## Computed density of states near the Fermi level and work function for films with (11-20) faces

Here you'll find 14 films with (11-20) faces. For each, the density of states near the Fermi level and work function were calculated with PBEsol in CP2K. Before these calculations, all structures had been relaxed with PBE.

| crystal | crystal structure | film | DOS within 0.2 eV of the Fermi level (states/eV per atom) | work function (eV) |
|---|---|---|---|---|
| IrRu(11-20) | WC type | 5.5 Å | 1.622 | 4.87 |
| Ga3CoCu(11-20) | P3m1 | 4.1 Å | 0.663 | 4.66 |
| WSiC2(11-20) | P3m1 | 9.3 Å | 0.345 | 4.60 |
| VWCN(11-20) | R3m | 6.1 Å | 0.497 | 4.53 |
| CuAuSn2(11-20) | P-3m1 | 6.5 Å | 0.576 | 4.45 |
| AlRuW(11-20) | P3m1 | 5.7 Å | 0.809 | 4.43 |
| WMoN2(11-20) | P3m1 | 7.3 Å | 0.470 | 4.38 |
| Li2ZnSi3(11-20) | P3m1 | 8.1 Å | 0.269 | 4.25 |
| HfVWC3(11-20) | P3m1 | 4.7 Å | 0.545 | 4.21 |
| NbN(11-20) | WC type | 8.9 Å | 0.562 | 4.13 |
| LuYBiAs(11-20) | R3m | 6.3 Å | 0.543 | 3.95 |
| ZrHfN2(11-20) | P-6m2 | 7.9 Å | 0.539 | 3.81 |
| TiWC(11-20) | P3m1 | 4.5 Å | 0.773 | 3.72 |
| ZrHfTi2N4(11-20) | R-3m | 6.3 Å | 0.537 | 3.14 |

There is no clear connection between the density of states near the Fermi level and the work function for these crystals.